For 6 crystals with the rock-salt structure, the density and elastic constant C11 given here come from PBE+rVV10L calculations run in VASP.

```
crystal  density (g/cm³)  C11 (GPa)
InAs               6.731        140
TiN                5.395        603
AlN                4.058        433
ScN                4.280        405
InN                8.285        264
SnSb               6.855        132
```

TiN has the highest elastic constant C11 in the table (603 GPa), and SnSb has the lowest elastic constant C11 (132 GPa). A higher density generally goes with a lower elastic constant C11 across these crystals. The tendency does not hold for TiN and AlN. With a higher density (5.395 g/cm³ against 4.058 g/cm³), TiN still has a higher elastic constant C11 (603 GPa against 433 GPa).